The following mean nearest-neighbour distance and surface energy of 10 films with (100) faces were calculated with MACE 0.3.16 at the MACE-MPA-0 level.

| crystal | crystal structure | film | mean nearest-neighbour distance (Å) | surface energy (J/m²) |
|---|---|---|---|---|
| ZrHfO4(100) | Cmmm | 6.8 Å | 2.0052 | 0.655 |
| NiPdSiGe(100) | Pmn2_1 | 7.0 Å | 2.3656 | 1.314 |
| AuSnAs(100) | C2 | 10.0 Å | 2.6007 | 0.332 |
| Si2GeC(100) | Pmn2_1 | 10.1 Å | 2.0225 | 1.018 |
| SnPb2Se3(100) | I4/mmm | 8.6 Å | 2.8614 | 0.195 |
| Fe5Ni(100) | Cmmm | 6.0 Å | 2.4378 | 2.314 |
| Sr4Sb2O(100) | I4/mmm | 7.4 Å | 2.8481 | 0.664 |
| SiO2(100) | P2_1 | 4.4 Å | 1.6417 | 0.572 |
| FeNi3(100) | I4/mmm | 5.2 Å | 2.4518 | 2.427 |
| ScAu2(100) | I4/mmm | 3.5 Å | 2.7247 | 1.229 |

The mean nearest-neighbour distance and the surface energy show no clear relation in this table. The mean nearest-neighbour distance ranges from 1.6417 Å for SiO2(100) to 2.8614 Å for SnPb2Se3(100).